Crystals of space group I4/mmm: effective electron mass, effective hole mass and band gap

Calculations with PBEsol in CP2K were carried out for 8 crystals of space group I4/mmm. The table gives the resulting effective electron mass, effective hole mass and band gap. Structural relaxation was carried out separately, with r2SCAN, before the present calculations. The mean atomic mass is not a product of the calculations. It is fixed by the chemical formula.

| crystal | electron mass (mₑ) | mean atomic mass (u) | hole mass (mₑ) | band gap (eV) |
|---|---|---|---|---|
| KAgO | 0.56 | 54.32 | 3.05 | 1.483 |
| La2MgO4 | 0.47 | 52.30 | 1.81 | 2.295 |
| SrTa2Bi2O9 | 0.42 | 72.25 | 1.49 | 2.154 |
| Cs2InAgCl2F4 | 0.44 | 63.54 | 1.19 | 1.972 |
| MgSc2O4 | 0.79 | 25.46 | 1.05 | 2.426 |
| Ca4As2O | 0.26 | 46.59 | 0.40 | 1.094 |
| Sr2Ca2As2O | 0.29 | 60.18 | 0.36 | 1.142 |
| Sr4As2O | 0.23 | 73.76 | 0.32 | 1.056 |

A larger effective electron mass generally goes together with a larger effective hole mass in this table. MgSc2O4 and La2MgO4 run against this tendency. MgSc2O4 has the larger effective electron mass of the two (0.79 mₑ against 0.47 mₑ), yet its effective hole mass is smaller (1.05 mₑ against 1.81 mₑ).